# Minimum optical phonon frequency and lattice parameter a across a set of crystals of space group P4mm that contain nitrogen

The values in this table were calculated, not taken from elsewhere: minimum optical phonon frequency and lattice parameter a for 11 crystals of space group P4mm that contain nitrogen, from PET-OMat-S runs in UPET.

```json
[
  {"crystal": "Cd2Co3Ni3N2", "min. optical phonon at Γ (cm⁻¹)": 97, "a (Å)": 3.86},
  {"crystal": "Sr2VGaN4", "min. optical phonon at Γ (cm⁻¹)": -218, "a (Å)": 3.85},
  {"crystal": "YAlInN3", "min. optical phonon at Γ (cm⁻¹)": -306, "a (Å)": 3.33},
  {"crystal": "YScAl2N4", "min. optical phonon at Γ (cm⁻¹)": -237, "a (Å)": 3.23},
  {"crystal": "HfWMo2N2", "min. optical phonon at Γ (cm⁻¹)": 103, "a (Å)": 3.13},
  {"crystal": "Hf2VMoN4", "min. optical phonon at Γ (cm⁻¹)": -107, "a (Å)": 3.13},
  {"crystal": "TiCrRu2N2", "min. optical phonon at Γ (cm⁻¹)": -209, "a (Å)": 3.04},
  {"crystal": "ScAl2GaN4", "min. optical phonon at Γ (cm⁻¹)": 138, "a (Å)": 3.03},
  {"crystal": "NbCr2WN2", "min. optical phonon at Γ (cm⁻¹)": 114, "a (Å)": 3.01},
  {"crystal": "TaCr2WN2", "min. optical phonon at Γ (cm⁻¹)": 98, "a (Å)": 3.00},
  {"crystal": "VCr2WN2", "min. optical phonon at Γ (cm⁻¹)": 129, "a (Å)": 2.93}
]
```

In terms of lattice parameter a, Cd2Co3Ni3N2 was at the top with 3.86 Å and VCr2WN2 at the bottom with 2.93 Å. The lattice parameter a and the minimum optical phonon frequency tended to move in opposite directions: where the lattice parameter a was larger, the minimum optical phonon frequency was mostly lower.

One exception was Cd2Co3Ni3N2: its lattice parameter a was larger than that of YScAl2N4 (3.86 Å against 3.23 Å), yet its minimum optical phonon frequency was higher (97 cm⁻¹ against −237 cm⁻¹). I split the table into the 4 crystals that contain chromium and the remainder. The mean lattice parameter a was 3.00 Å for the first group and 3.37 Å for the second. We read each negative value in the phonon frequencies as an imaginary frequency. Its presence meant the structure was unstable in the form we had.